This table covers 11 point defects in crystals that contain titanium. Their distance to the site's neighbours and density of states near the Fermi level come from PBE calculations run in the unnamed code.

```
crystal   crystal structure                      defect  mean distance to neighbours (Å)  DOS within 0.4 eV of the Fermi level (states/eV per atom)
Ti5C2N3                C2/m                     11.1% B                             2.17                                                      0.318
Ti3NbSi8                 Cm  Hf-doped, cell of 24 atoms                             2.73                                                      0.355
ZrHfTiN3               Imm2   C-doped, cell of 30 atoms                             2.22                                                      0.387
HfTi4N5                R-3m                        5% S                             2.39                                                      0.407
TiN               rock salt                       25% O                             2.13                                                      0.490
TiAl4W                 Amm2                      25% Hf                             2.88                                                      0.557
Zr3TiN2                Amm2  Sc-doped, cell of 24 atoms                             2.25                                                      0.557
TiAu4                  I4/m  Mo-doped, cell of 30 atoms                             2.90                                                      0.598
TiMoSi                 Ima2                      25% Ta                             2.97                                                      0.744
Ti4Al3Ga               Pmmm  Nb-doped, cell of 32 atoms                             2.85                                                      0.829
Ti                      hcp  Hf-doped, cell of 36 atoms                             2.95                                                      1.262
```

- Crystals with a larger distance to the site's neighbours mostly have a higher density of states near the Fermi level as well.
- Compare Hf-doped Ti3NbSi8 with TiN with 25% O: the distance to the site's neighbours is 2.73 Å against 2.13 Å, while the density of states near the Fermi level is 0.355 states/eV per atom against 0.490 states/eV per atom, so Hf-doped Ti3NbSi8 has the lower density of states near the Fermi level despite the larger distance to the site's neighbours.
- The comparison of Mo-doped TiAu4 with Nb-doped Ti4Al3Ga gives one more exception. Although Mo-doped TiAu4 has the larger distance to the site's neighbours (2.90 Å against 2.85 Å), its density of states near the Fermi level is lower than that of Nb-doped Ti4Al3Ga (0.598 states/eV per atom against 0.829 states/eV per atom).
- The distance to the site's neighbours barely differs between TiMoSi with 25% Ta (2.97 Å) and Hf-doped Ti (2.95 Å), while the density of states near the Fermi level does: 0.744 states/eV per atom against 1.262 states/eV per atom.
- At 2.97 Å, the distance to the site's neighbours of TiMoSi with 25% Ta is the largest in the set, and at 2.13 Å, that of TiN with 25% O is the smallest.